For 9 crystals that contain sulfur, I calculated the mean nearest-neighbour distance, maximum zone-centre phonon frequency without LO shift and minimum optical phonon frequency with HSE06 as implemented in the unnamed plane-wave code. The results are collected in the following table.

| crystal | structure | mean nearest-neighbour distance (Å) | max. phonon at Γ, no LO shift (cm⁻¹) | min. optical phonon at Γ (cm⁻¹) |
|---|---|---|---|---|
| AlWS4 | Cmmm | 2.3436 | 448.8 | -228 |
| TiS2 | P4_2/mnm | 2.3540 | 413.4 | -73 |
| Bi4TeSO4 | Cmmm | 2.5149 | 478.0 | -60 |
| LaLuS3 | Pnma | 2.6894 | 347.6 | 33 |
| VS2 | rutile | 2.2641 | 438.6 | 53 |
| CdCu2SiS4 | Pmn2_1 | 2.2345 | 531.2 | 54 |
| Al2CuAsS2 | I-4m2 | 2.3304 | 460.8 | 80 |
| Zn2InCuS4 | I-42m | 2.3581 | 335.4 | 83 |
| LiAgB2S4 | I-4 | 2.0766 | 691.1 | 88 |

Looking at the maximum zone-centre phonon frequencies without LO shift and mean nearest-neighbour distances together, a higher maximum zone-centre phonon frequency without LO shift is mostly accompanied by a smaller mean nearest-neighbour distance. For Bi4TeSO4 and VS2, the trend is reversed: Bi4TeSO4 has the higher maximum zone-centre phonon frequency without LO shift of the two (478.0 cm⁻¹ and 438.6 cm⁻¹), but the mean nearest-neighbour distance of Bi4TeSO4 (2.5149 Å) is larger than that of VS2 (2.2641 Å). The smallest mean nearest-neighbour distance in this set is that of LiAgB2S4 (2.0766 Å), and the largest is that of LaLuS3 (2.6894 Å). The phonon frequencies in this table include negative values, and these represent imaginary frequencies. I read each of them as a sign that the structure is not stable in this form.